## Table of band gaps for crystals that contain selenium

r2SCAN+D4 calculations in VASP supplied the band gaps of the 10 crystals that contain selenium in the following table. Structural relaxation preceded these calculations and was done with r2SCAN. Mean atomic masses were obtained from the formulae rather than computed.

```json
[
  {"crystal": "Mg5Te3Se2 (Cm)", "band gap (eV)": 2.8, "mean atomic mass (u)": 66.2},
  {"crystal": "Mg3Se2S (P-3m1)", "band gap (eV)": 2.5, "mean atomic mass (u)": 43.8},
  {"crystal": "Zn5Te2Se3 (Imm2)", "band gap (eV)": 1.3, "mean atomic mass (u)": 81.9},
  {"crystal": "MgCd7Se2S6 (P3m1)", "band gap (eV)": 1.3, "mean atomic mass (u)": 72.6},
  {"crystal": "CdSe (wurtzite)", "band gap (eV)": 1.1, "mean atomic mass (u)": 95.7},
  {"crystal": "KAg3Se2 (C2/m)", "band gap (eV)": 0.3, "mean atomic mass (u)": 86.8},
  {"crystal": "Bi2Se (P-3m1)", "band gap (eV)": 0.0, "mean atomic mass (u)": 165.6},
  {"crystal": "In5CuSe8 (F-43m)", "band gap (eV)": 0.0, "mean atomic mass (u)": 90.7},
  {"crystal": "Cd4As2Se (P-6m2)", "band gap (eV)": 0.0, "mean atomic mass (u)": 96.9},
  {"crystal": "Hg3Te2Se (C222)", "band gap (eV)": 0.0, "mean atomic mass (u)": 156.0}
]
```

A mean band gap of 2.2 eV is found for the 3 crystals that contain magnesium, and of 0.4 eV for the rest. The band gap and the mean atomic mass broadly run against each other: crystals whose band gap is larger mostly have a lower mean atomic mass. A departure from this is found for Mg5Te3Se2 and Mg3Se2S. Although the band gap of Mg5Te3Se2 is larger (2.8 eV versus 2.5 eV), its mean atomic mass is higher (66.2 u versus 43.8 u).